This section collects mean nearest-neighbour distance and maximum zone-centre phonon frequency without LO shift for 13 crystals of two elements. The values are results of WC calculations carried out with GPAW 26.7.0.

| crystal | mean nearest-neighbour distance (Å) | max. phonon at Γ, no LO shift (cm⁻¹) |
|---|---|---|
| In2Ge (antifluorite) | 2.93 | 120 |
| CdS (rock salt) | 2.70 | 145 |
| YCu (CsCl type) | 2.97 | 146 |
| Ga2Au (antifluorite) | 2.65 | 151 |
| MgAg (CsCl type) | 2.85 | 207 |
| InAs (zinc blende) | 2.63 | 211 |
| YSe (rock salt) | 2.85 | 213 |
| GaAs (wurtzite) | 2.46 | 268 |
| SiSn (wurtzite) | 2.59 | 344 |
| BaSi2 (P4_332) | 2.74 | 363 |
| LaGa6 (Pm-3m) | 2.57 | 399 |
| NbN (rock salt) | 2.19 | 401 |
| HfC (rock salt) | 2.31 | 451 |

There is a general tendency for the mean nearest-neighbour distance to be smaller in crystals whose maximum zone-centre phonon frequency without LO shift is higher. An exception is found in YSe and Ga2Au. The maximum zone-centre phonon frequency without LO shift is 213 cm⁻¹ for YSe and 151 cm⁻¹ for Ga2Au, so YSe has the higher maximum zone-centre phonon frequency without LO shift, while its mean nearest-neighbour distance, 2.85 Å, is larger than that of Ga2Au, 2.65 Å. Among these crystals, YCu has the largest mean nearest-neighbour distance (2.97 Å), while NbN has the smallest (2.19 Å).